Distance to the site's neighbours, change in volume per atom and maximum gap near the Fermi level across point defects in crystals that contain selenium

The table lists the distance to the site's neighbours, change in volume per atom and maximum gap near the Fermi level of 12 point defects in crystals that contain selenium, which we calculate with PBE in VASP.

| crystal | crystal structure | defect | mean distance to neighbours (Å) | change in volume (%) | max. gap near the Fermi level (eV) |
|---|---|---|---|---|---|
| Na2ZnSe2 | Ibam | 25% N | 1.9994 | -9.9 | 1.00 |
| Ge2SnTeSe2 | P3m1 | 12.5% P | 2.8380 | -2.1 | 0.26 |
| YHSe | P-6m2 | Zr-doped, +0.5% biaxial strain in the (0001) plane, cell of 24 atoms | 2.0663 | -1.1 | 1.28 |
| CuBiSeO | P4/nmm | S-doped, cell of 32 atoms | 2.3786 | -0.9 | 0.31 |
| Pb8Te7Se | C2/m | 6.25% Sb | 3.1504 | -0.5 | 0.53 |
| Pb6SeS5 | C2/m | 16.7% Bi | 2.9216 | -0.5 | 0.35 |
| BaMgSe2 | R-3m | As-doped, cell of 28 atoms | 2.8598 | 0.3 | 1.05 |
| Sn2SeS3 | Imm2 | Te-doped, cell of 24 atoms | 2.9072 | 1.8 | 0.26 |
| Zn2CdSe3 | P3m1 | Te-doped, cell of 24 atoms | 2.6420 | 1.9 | 0.69 |
| MgCd2Se2S | Imm2 | Br-doped, −1.2% biaxial strain in the (001) plane, cell of 30 atoms | 2.8766 | 2.6 | 0.98 |
| NaCuSe | Cmme | 25% Sb, +0.8% biaxial strain in the (110) plane | 2.6081 | 3.3 | 0.20 |
| Zn6SeS5 | P3m1 | 20% Cl | 2.6877 | 5.7 | 0.47 |

Of all crystals listed, Zr-doped YHSe shows the largest maximum gap near the Fermi level, at 1.28 eV, while NaCuSe with 25% Sb shows the smallest, at 0.20 eV. Knowing the maximum gap near the Fermi level of a crystal here says little about its change in volume per atom.